Gap between filled and empty levels and distance to the site's neighbours for a set of iodine-doped crystals that contain chlorine

The gap between filled and empty levels and distance to the site's neighbours given below were computed for 9 iodine-doped crystals that contain chlorine at the PBEsol level, with VASP used for all runs.

```json
[
  {"crystal": "CsCl", "crystal structure": "CsCl type", "defect": "I-doped, cell of 32 atoms", "gap between filled and empty levels (eV)": 4.8, "mean distance to neighbours (Å)": 3.676},
  {"crystal": "BaClF", "crystal structure": "P4/nmm", "defect": "I-doped, cell of 24 atoms", "gap between filled and empty levels (eV)": 4.7, "mean distance to neighbours (Å)": 3.390},
  {"crystal": "CsRbCl2", "crystal structure": "P4/mmm", "defect": "I-doped, cell of 32 atoms", "gap between filled and empty levels (eV)": 4.2, "mean distance to neighbours (Å)": 3.557},
  {"crystal": "Na6BrClO2", "crystal structure": "Fm-3m", "defect": "I-doped, cell of 40 atoms", "gap between filled and empty levels (eV)": 2.0, "mean distance to neighbours (Å)": 3.244},
  {"crystal": "ZrNCl", "crystal structure": "–", "defect": "I-doped, sheet, cell of 24 atoms", "gap between filled and empty levels (eV)": 1.8, "mean distance to neighbours (Å)": 3.237},
  {"crystal": "Ca6As2Br3Cl3", "crystal structure": "P-4m2", "defect": "I-doped, cell of 28 atoms", "gap between filled and empty levels (eV)": 1.5, "mean distance to neighbours (Å)": 3.047},
  {"crystal": "YBi2ClO4", "crystal structure": "P4/mmm", "defect": "I-doped, cell of 32 atoms", "gap between filled and empty levels (eV)": 1.2, "mean distance to neighbours (Å)": 3.609},
  {"crystal": "LiInAsCl", "crystal structure": "R3m", "defect": "I-doped, cell of 28 atoms", "gap between filled and empty levels (eV)": 0.9, "mean distance to neighbours (Å)": 2.858},
  {"crystal": "YCl", "crystal structure": "–", "defect": "I-doped, sheet, cell of 36 atoms", "gap between filled and empty levels (eV)": 0.0, "mean distance to neighbours (Å)": 3.094}
]
```

Of all entries, I-doped CsCl has the largest gap between filled and empty levels, at 4.8 eV, while I-doped YCl has the smallest gap between filled and empty levels, at 0.0 eV. Gap between filled and empty levels and distance to the site's neighbours follow each other loosely: the crystals with a larger gap between filled and empty levels are mostly those with a larger distance to the site's neighbours. Exceptions exist, such as I-doped Na6BrClO2 compared with I-doped YBi2ClO4. The gap between filled and empty levels of I-doped Na6BrClO2 (2.0 eV) is larger than that of I-doped YBi2ClO4 (1.2 eV), but its distance to the site's neighbours (3.244 Å) is smaller than 3.609 Å.